### Results for films with (110) faces that contain sulfur: mean nearest-neighbour distance, density of states near the Fermi level and work function

The mean nearest-neighbour distance, density of states near the Fermi level and work function of 6 films with (110) faces that contain sulfur are listed below. They were computed with the unnamed code, using r2SCAN.

| crystal | crystal structure | film | mean nearest-neighbour distance (Å) | DOS within 0.2 eV of the Fermi level (states/eV per atom) | work function (eV) |
|---|---|---|---|---|---|
| MgHgS2(110) | P4/mmm | 16.3 Å | 2.6399 | 0.2 | 4.89 |
| W3SO5(110) | – | 10 Å, S at the surface | 2.0007 | 0.4 | 4.91 |
| PtS2(110) | Pa-3 | 10.3 Å | 2.2717 | 0.5 | 5.68 |
| CoMo2S4(110) | C2/m | 9.2 Å | 2.2882 | 0.6 | 4.90 |
| ThS(110) | rock salt | 10.0 Å | 2.8300 | 0.9 | 3.00 |
| Sc6As2S(110) | C2/m | 3.5 Å | 2.5895 | 1.3 | 2.94 |

Crystals with a larger work function mostly have a smaller mean nearest-neighbour distance. There are exceptions. The tendency fails for MgHgS2(110) and Sc6As2S(110). Of the two, MgHgS2(110) has the larger work function, with 4.89 eV against 2.94 eV. But the mean nearest-neighbour distance of MgHgS2(110) is larger: 2.6399 Å against 2.5895 Å. Compare MgHgS2(110) with W3SO5(110). Their values of work function are close, at 4.89 eV and 4.91 eV. Their values of mean nearest-neighbour distance are not: 2.6399 Å and 2.0007 Å. The work function is largest for PtS2(110), with 5.68 eV. It is smallest for Sc6As2S(110), with 2.94 eV.